The density of states near the Fermi level and volume per atom of crystals that contain titanium

Here we compare 10 crystals that contain titanium by their density of states near the Fermi level and volume per atom. The values are not measured but calculated, with AM05 in Quantum ESPRESSO 7.5.

| crystal | DOS within 0.2 eV of the Fermi level (states/eV per atom) | volume per atom (Å³) |
|---|---|---|
| BaTiSe3 (P4mm) | 0.26 | 25.2 |
| TiGe (NiAs type) | 0.49 | 17.3 |
| TiNbSi2Ge2 (F222) | 0.28 | 14.8 |
| TiSi (Pnma) | 0.30 | 14.5 |
| TiWSi2Ge2 (F222) | 0.44 | 14.3 |
| TiPtSi2 (Pmmm) | 0.54 | 13.8 |
| TiPdSi2 (Pmmm) | 0.46 | 13.8 |
| Ti2C (CdI2 type) | 0.74 | 12.9 |
| Ti2N (CdI2 type) | 1.08 | 12.1 |
| TiNbN2 (P-6m2) | 0.60 | 10.1 |

The highest density of states near the Fermi level in the table belongs to Ti2N, at 1.08 states/eV per atom, and the lowest to BaTiSe3, at 0.26 states/eV per atom. Crystals with a larger volume per atom mostly have a lower density of states near the Fermi level. Compare TiGe with TiSi. The volume per atom of TiGe is 17.3 Å³, that of TiSi 14.5 Å³, and yet the density of states near the Fermi level of TiGe (0.49 states/eV per atom) is higher than that of TiSi (0.30 states/eV per atom). Averaged over the 5 crystals that contain silicon, the density of states near the Fermi level is 0.40 states/eV per atom. Over the remaining crystals it is 0.63 states/eV per atom.